### Calculated work function and density of states near the Fermi level for films with (001) faces

Calculated quantities: work function and density of states near the Fermi level. Set: 9 films with (001) faces. Method: optB88-vdW. Program: SIESTA 5.4.2. The crystal structures were relaxed beforehand with PBEsol.

```
crystal        crystal structure                     film  work function (eV)  DOS within 0.2 eV of the Fermi level (states/eV per atom)
Hf3SiCN(001)                   –  14 Å, Si at the surface                 4.3                                                        0.5
Hf3C2N(001)                    –   14 Å, C at the surface                 3.2                                                        0.2
Hf3PCN(001)                    –   14 Å, P at the surface                 4.6                                                        0.5
Fe2CoPd(001)                Cmcm                    6.1 Å                 4.7                                                        1.1
SiP2(001)                   Pa-3                    8.5 Å                 5.1                                                        0.1
CaZnAg(001)                 C2/m                   10.6 Å                 2.3                                                        0.6
Ge3Sn4(001)                 C2/m                   12.3 Å                 4.2                                                        0.4
HfNbN2(001)                 Pmmn                   15.8 Å                 3.2                                                        0.3
Ta2NbGe6(001)               C222                   20.3 Å                 4.4                                                        0.6
```

Work function ranges from 2.3 eV for CaZnAg(001) to 5.1 eV for SiP2(001). The values of density of states near the Fermi level and work function in the table are not related in a clear way.